Formation energy, mean nearest-neighbour distance and density in crystals that contain indium

Calculations with r2SCAN in VASP gave the formation energy, mean nearest-neighbour distance and density of 12 crystals that contain indium. The table shows the results. The column for mean atomic mass does not come from the calculations. It is taken from the formula.

| crystal | formation energy (eV/atom) | mean nearest-neighbour distance (Å) | density (g/cm³) | mean atomic mass (u) |
|---|---|---|---|---|
| Al3In2As4N (Cm) | -0.48 | 2.289 | 4.7 | 62 |
| Al2InBi2As (Cm) | -0.16 | 2.604 | 6.0 | 110 |
| Al3In3P2N4 (P3m1) | -0.49 | 2.115 | 4.7 | 45 |
| Sc2AlInN4 (C2/m) | -1.36 | 2.164 | 5.4 | 36 |
| AlGa4In3Sb8 (Pm) | -0.21 | 2.694 | 5.4 | 102 |
| AlGaIn3As5 (R3m) | -0.43 | 2.528 | 5.2 | 82 |
| In3Cu (Cu3Au type) | 0.18 | 3.131 | 7.8 | 102 |
| Sc2In (P6_3/mmc) | -0.48 | 2.990 | 4.9 | 68 |
| In2BN3 (P6_3mc) | 0.10 | 1.859 | 6.3 | 47 |
| In2Au9Sn (P-3m1) | -0.07 | 2.945 | 15.7 | 177 |
| InCuAu (P-6m2) | -0.02 | 2.643 | 12.0 | 125 |
| Ga4In3As5N2 (R3m) | -0.18 | 2.300 | 5.7 | 73 |

The formation energy ranges from -1.36 eV/atom for Sc2AlInN4 to 0.18 eV/atom for In3Cu. There is a trend between the density and the formation energy. Crystals with a higher density mostly show a higher formation energy. Sc2AlInN4 and Al3In2As4N go against this trend. Sc2AlInN4 has the higher density of the two, 5.4 g/cm³ against 4.7 g/cm³. Yet its formation energy is lower: -1.36 eV/atom against -0.48 eV/atom. This is not the only exception. For In2Au9Sn and In3Cu, the density is 15.7 g/cm³ and 7.8 g/cm³, so In2Au9Sn has the higher density. The formation energy is -0.07 eV/atom for In2Au9Sn and 0.18 eV/atom for In3Cu, so the formation energy of In2Au9Sn is lower. We can split the table in two. The 6 crystals that contain aluminium average -0.52 eV/atom in formation energy. The others average -0.08 eV/atom.